**Computed values of minimum direct gap and volume per atom across crystals that contain silicon**

The table below lists the minimum direct gap and volume per atom of 20 crystals that contain silicon, calculated with r2SCAN+D3(BJ) in VASP. The mean atomic mass is obtained from the composition and does not depend on the calculations.

```json
[
  {"crystal": "Ag2HgSiTe4 (I-42m)", "mean atomic mass (u)": 119, "minimum direct gap (eV)": 0.23, "volume per atom (Å³)": 30.959},
  {"crystal": "Ca2Si (antifluorite)", "mean atomic mass (u)": 36, "minimum direct gap (eV)": 0.76, "volume per atom (Å³)": 30.123},
  {"crystal": "SiSe2 (Ibam)", "mean atomic mass (u)": 62, "minimum direct gap (eV)": 2.29, "volume per atom (Å³)": 27.995},
  {"crystal": "Cu2HgSiTe4 (I-42m)", "mean atomic mass (u)": 108, "minimum direct gap (eV)": 0.37, "volume per atom (Å³)": 27.498},
  {"crystal": "K2Hg3Si2S8 (C2)", "mean atomic mass (u)": 66, "minimum direct gap (eV)": 2.39, "volume per atom (Å³)": 24.921},
  {"crystal": "SiS2 (I-42d)", "mean atomic mass (u)": 31, "minimum direct gap (eV)": 3.52, "volume per atom (Å³)": 21.528},
  {"crystal": "Mg4SiGe (P4/mmm)", "mean atomic mass (u)": 33, "minimum direct gap (eV)": 0.40, "volume per atom (Å³)": 20.896},
  {"crystal": "Mg4SiGe (R-3m)", "mean atomic mass (u)": 33, "minimum direct gap (eV)": 1.16, "volume per atom (Å³)": 20.890},
  {"crystal": "SiS2 (P4_2/nmc)", "mean atomic mass (u)": 31, "minimum direct gap (eV)": 2.34, "volume per atom (Å³)": 20.697},
  {"crystal": "SiSeS (P3m1)", "mean atomic mass (u)": 46, "minimum direct gap (eV)": 1.81, "volume per atom (Å³)": 19.729},
  {"crystal": "Si3GeO8 (P3)", "mean atomic mass (u)": 24, "minimum direct gap (eV)": 5.46, "volume per atom (Å³)": 15.918},
  {"crystal": "SiPbC2 (P6_3mc)", "mean atomic mass (u)": 65, "minimum direct gap (eV)": 0.88, "volume per atom (Å³)": 14.126},
  {"crystal": "SiSnC2 (P6_3mc)", "mean atomic mass (u)": 43, "minimum direct gap (eV)": 2.68, "volume per atom (Å³)": 13.047},
  {"crystal": "SiO2 (P3_121)", "mean atomic mass (u)": 20, "minimum direct gap (eV)": 6.95, "volume per atom (Å³)": 12.347},
  {"crystal": "Si3PbC4 (Pmm2)", "mean atomic mass (u)": 42, "minimum direct gap (eV)": 1.45, "volume per atom (Å³)": 11.833},
  {"crystal": "Si4PbC5 (P3m1)", "mean atomic mass (u)": 38, "minimum direct gap (eV)": 0.98, "volume per atom (Å³)": 11.692},
  {"crystal": "GeSiC2 (P6_3mc)", "mean atomic mass (u)": 31, "minimum direct gap (eV)": 4.07, "volume per atom (Å³)": 11.088},
  {"crystal": "Si2GeC3 (P3m1)", "mean atomic mass (u)": 27, "minimum direct gap (eV)": 3.51, "volume per atom (Å³)": 10.806},
  {"crystal": "MgGa2SiO6 (P-6m2)", "mean atomic mass (u)": 29, "minimum direct gap (eV)": 1.52, "volume per atom (Å³)": 9.886},
  {"crystal": "SiCN2 (Pmn2_1)", "mean atomic mass (u)": 17, "minimum direct gap (eV)": 2.71, "volume per atom (Å³)": 8.863}
]
```

No crystal in the table exceeds the minimum direct gap of SiO2, which is 6.95 eV, and none falls below that of Ag2HgSiTe4, which is 0.23 eV. There is a general tendency for the minimum direct gap to be smaller in crystals with a higher mean atomic mass. Not every pair follows the trend, however. K2Hg3Si2S8 has a higher mean atomic mass than Mg4SiGe (P4/mmm), with 66 u compared with 33 u, but its minimum direct gap of 2.39 eV is larger than the 0.40 eV of Mg4SiGe (P4/mmm). The mean minimum direct gap is 4.64 eV for the 3 crystals that contain oxygen and 1.86 eV for all other crystals in the table.

These results do not demonstrate that all of the crystals can be made, and some exist only as hypothetical structures.